Below are the densities of states near the Fermi level of 6 crystals of space group P-3m1 that contain nitrogen. They were calculated with Quantum ESPRESSO 7.5, using LDA. The geometries had been relaxed with a different method, PBE, prior to these calculations. The column for mean atomic mass was derived from the chemical formula, not calculated.

| crystal | DOS within 0.2 eV of the Fermi level (states/eV per atom) | mean atomic mass (u) |
|---|---|---|
| Ti2MoN3 | 0.524 | 39 |
| VMoN2 | 0.487 | 44 |
| TiNb2CN2 | 0.431 | 46 |
| ZrTi2N3 | 0.371 | 38 |
| Zr2HfN3 | 0.315 | 67 |
| Ti2AlN3 | 0.265 | 27 |

At 0.524 states/eV per atom, Ti2MoN3 showed the highest density of states near the Fermi level of the table. Ti2AlN3 showed the lowest density of states near the Fermi level, at 0.265 states/eV per atom. Comparing density of states near the Fermi level with mean atomic mass for these crystals gave no clear tendency in either direction.